**Table of formation energy, band gap and mean nearest-neighbour distance for crystals that contain rubidium**

This table holds formation energy, band gap and mean nearest-neighbour distance for 9 crystals that contain rubidium. The values come from optB88-vdW calculations in SIESTA.

```
crystal                     formation energy (eV/atom)  band gap (eV)  mean nearest-neighbour distance (Å)
RbHgBr3 (cubic perovskite)                       -1.42          0.000                               3.0231
Rb2Sn2O5 (P4/mmm)                                -1.63          0.000                               2.2622
RbYCdN2 (P222)                                   -0.56          0.301                               2.4941
Rb2Pt3Se4 (Fmmm)                                 -0.68          0.815                               2.7477
Rb2Pt3Se2S2 (Cmmm)                               -0.81          0.994                               2.6847
Rb2Pt3Se2S2 (Fmm2)                               -0.82          1.013                               2.6571
Rb2KNaS6 (Cm)                                    -1.10          1.175                               2.5572
Rb2Pt3S4 (Fmmm)                                  -0.95          1.213                               2.6206
RbZnCl3 (P6_3/mmc)                               -1.87          4.157                               2.6929
```

Formation energy and band gap show no clear relation in this table.